Band gaps of crystals that contain tin

The values in the table are computed ones: the band gaps of 17 crystals that contain tin, from r2SCANh runs in the unnamed code. Before these calculations, the structures had already been relaxed with PBEsol. We list the mean atomic mass as well, but it is fixed by the formula and not computed in these runs.

| crystal | band gap (eV) | mean atomic mass (u) |
|---|---|---|
| CaSn3Se2S2 (P4/mmm) | 0.0 | 77 |
| ZnSnAsP (I2_12_12_1) | 1.3 | 72 |
| Ce2SnPbO6 (R3) | 2.2 | 70 |
| TiSnPb2O6 (P4/mmm) | 2.9 | 68 |
| BaCe2SnO6 (R3) | 2.5 | 63 |
| Ce2CdSnO6 (R3) | 1.5 | 61 |
| Ba2TiSnO6 (P4/mmm) | 3.1 | 54 |
| GeSn2N4 (P2_1/m) | 1.7 | 52 |
| SnO2 (I-42d) | 3.7 | 50 |
| SnO2 (P4_2/mnm) | 2.5 | 50 |
| SnO2 (P3_221) | 3.2 | 50 |
| SnO2 (Pbcn) | 2.8 | 50 |
| Zn3SnO4 (Cm) | 1.6 | 47 |
| Sr2TiSnO6 (I4/m) | 4.4 | 44 |
| Sr2TiSnO6 (P4/mmm) | 3.2 | 44 |
| SnSiO4 (Cmmm) | 3.8 | 35 |
| Ca2TiSnO6 (P4/mmm) | 3.1 | 34 |

Most crystals with a larger band gap show a lower mean atomic mass, but this holds as a tendency rather than a rule. The tendency does not hold for TiSnPb2O6 and Zn3SnO4. The band gap of TiSnPb2O6 is larger, 2.9 eV compared with 1.6 eV, but its mean atomic mass, 68 u, is higher than that of Zn3SnO4, 47 u. Moving one element down its group gives the series Ca2TiSnO6 3.1 eV, Sr2TiSnO6 (P4/mmm) 3.2 eV, Ba2TiSnO6 3.1 eV, and here the band gap shows no steady rise or fall. The mean band gap is 2.9 eV among the 14 crystals that contain oxygen and 1.0 eV among the rest. The largest band gap belongs to Sr2TiSnO6 (I4/m) (4.4 eV), the smallest band gap to CaSn3Se2S2 (0.0 eV).